Gap between filled and empty levels and defect formation energy calculated for point defects in crystals that contain tin

I calculated the gap between filled and empty levels and defect formation energy of 16 point defects in crystals that contain tin with PBE, using VASP 6.6.1, and collected the results in the following table.

```
crystal        crystal structure                                                            defect  gap between filled and empty levels (eV)  defect formation energy (eV)
SiGeSn2O8                   Cmm2                         O vacancy (site 2 of 4), cell of 23 atoms                                       2.0                         3.660
CdSnF6                       R-3                                 Sn interstitial, cell of 33 atoms                                       1.8                         0.423
SnSeS                          –  S-on-Sn antisite (next to 2 S and 4 Se), sheet, cell of 36 atoms                                       0.9                         2.462
MgZnSn2O6                     R3                                 Sn interstitial, cell of 41 atoms                                       0.9                         5.651
Sn2SeS3                        –                        Sn-on-Se antisite, sheet, cell of 36 atoms                                       0.6                         1.157
Hg4GeSnSe8                    C2                 Ge-on-Se antisite (site 1 of 4), cell of 28 atoms                                       0.2                         1.180
Si3Ge4Sn                   P-4m2                                 Si interstitial, cell of 33 atoms                                       0.0                         3.204
Si5Sn                       P2/m                                      Sn vacancy, cell of 23 atoms                                       0.0                         2.283
HfGeSn2O8                   Cmm2                                  H interstitial, cell of 25 atoms                                       0.0                         0.964
Si7SnC8                       Pm                                  H interstitial, cell of 33 atoms                                       0.0                         2.675
SnO2                    I4_1/amd                                      Sn vacancy, cell of 29 atoms                                       0.0                         6.766
SnTe                   rock salt                                 Li interstitial, cell of 33 atoms                                       0.0                        -0.270
SnPbTeSe                     R3m                                      Pb vacancy, cell of 27 atoms                                       0.0                         1.478
MgSnP2                     I-42d                                      Sn vacancy, cell of 31 atoms                                       0.0                         5.092
Hf4Si2GeSnO16              P-4m2                        Hf vacancy (site 1 of 3), cell of 23 atoms                                       0.0                        16.058
Si7Sn5                      P3m1                        Sn vacancy (site 5 of 5), cell of 35 atoms                                       0.0                         2.904
```

- The defect formation energy ranged from -0.270 eV for the Li interstitial in SnTe to 16.058 eV for the Hf vacancy in Hf4Si2GeSnO16.
- I looked for a link between defect formation energy and gap between filled and empty levels but found none that was clear in these data.
- The 5 crystals that contain oxygen had a mean defect formation energy of 6.620 eV, while the mean for the remaining crystals was 2.053 eV.

The defect energies were for neutral defects, with atoms exchanged with the pure elements.